For 9 crystals of space group C2/m, the formation energy and net spin moment per atom were calculated with PBE+U using VASP and are given below.

```
crystal      formation energy (eV/atom)  net moment per atom (μB)
Li3Cr2NiO6                        −2.12                      0.58
Hf2MnCuF11                        −3.54                      0.33
Ba2FeHg2F10                       −2.83                      0.27
CsFe2O3                           −1.51                      0.17
V3ZnCu2O8                         −1.92                      0.07
YV4Ag3O12                         −2.06                      0.01
LiAlNi3O5                         −1.96                      0.00
Cs4K2Ni2O5                        −1.25                      0.00
Zn2CoNiO4                         −1.43                      0.00
```

Crystals with a higher formation energy tend to have a smaller net spin moment per atom. Compared with YV4Ag3O12, CsFe2O3 has a higher formation energy, −1.51 eV/atom against −2.06 eV/atom, and nevertheless a larger net spin moment per atom, 0.17 μB against 0.01 μB.